**Current results on band gaps for crystals of four elements**

In this round I calculated band gaps for 8 crystals of four elements using VASP 6.6.1 with r2SCAN, and I list the values here. Before these calculations, the structures had been relaxed with PBEsol. I list the mean atomic mass for reference. It comes from the chemical formula, not from the calculations.

```
crystal      structure  band gap (eV)  mean atomic mass (u)
KScTi2O6          Pmm2            3.4                 27.58
ScAl2InO6       P2_1/c            3.3                 30.97
Al4GaInN6           Cm            2.9                 31.38
Ca4BiSbO          I4mm            1.2                 72.44
Ni3PtSi2Ge2         Pm            0.0                 71.57
Li3Ag3AsN         P3m1            0.0                 54.17
AlWCO             P3m1            0.0                 59.71
MnNiRhSn         F-43m            0.0                 83.81
```

As far as I can see, the mean atomic mass tends to run against the band gap: where the band gap is larger, the mean atomic mass is usually lower. The trend fails for Ca4BiSbO and Li3Ag3AsN. Ca4BiSbO leads in band gap, 1.2 eV to 0.0 eV, and yet its mean atomic mass of 72.44 u is higher than the 54.17 u of Li3Ag3AsN.